The table below lists the in-plane Young's modulus, mean nearest-neighbour distance and band gap of 8 single layers that contain arsenic, all calculated with PBEsol in GPAW.

```
crystal   in-plane Young's modulus (N/m)  mean nearest-neighbour distance (Å)  band gap (eV)
Cd2AsPO6                           61.67                                1.782          1.320
LuTlAsCl                           52.22                                2.793          1.683
BAs                               118.65                                1.946          0.748
NaLuAsCl                           47.76                                2.769          0.859
SiPbAs2                            65.47                                2.452          0.207
LuInAsCl                           55.80                                2.773          1.546
SnPbAs2                            52.52                                2.648          0.641
SbAsS3                             79.35                                2.593          0.783
```

As a rule, though not without exceptions, a crystal with a higher in-plane Young's modulus in this table has a smaller mean nearest-neighbour distance. Compare SbAsS3 with Cd2AsPO6: the in-plane Young's modulus is higher for SbAsS3 (79.35 N/m against 61.67 N/m), while the mean nearest-neighbour distance is larger (2.593 Å against 1.782 Å).